Sheets that contain selenium and their effective electron mass, minimum direct gap and effective hole mass

The table lists the effective electron mass, minimum direct gap and effective hole mass of 6 sheets that contain selenium, calculated with optB88-vdW in SIESTA 5.4.2. The calculations were performed on structures relaxed beforehand with PBE+D3(BJ).

| crystal | form | electron mass (mₑ) | minimum direct gap (eV) | hole mass (mₑ) |
|---|---|---|---|---|
| Bi3SbTe5Se | 3 layers | 0.115 | 0.4 | 0.5 |
| Cu2WSe2S2 | 2 layers | 1.329 | 1.5 | 0.6 |
| MoSeS | single layer | 0.577 | 1.6 | 0.7 |
| GaInSe2 | single layer | 0.162 | 1.7 | 3.0 |
| WSeS | 4 layers | 0.578 | 1.8 | 0.6 |
| W3MoSe2S6 | single layer | 0.481 | 1.8 | 0.5 |

The mean minimum direct gap is 1.7 eV for the 3 crystals that contain tungsten and 1.2 eV for all other crystals in the table. Within this set, the effective electron mass gives no useful indication of the minimum direct gap.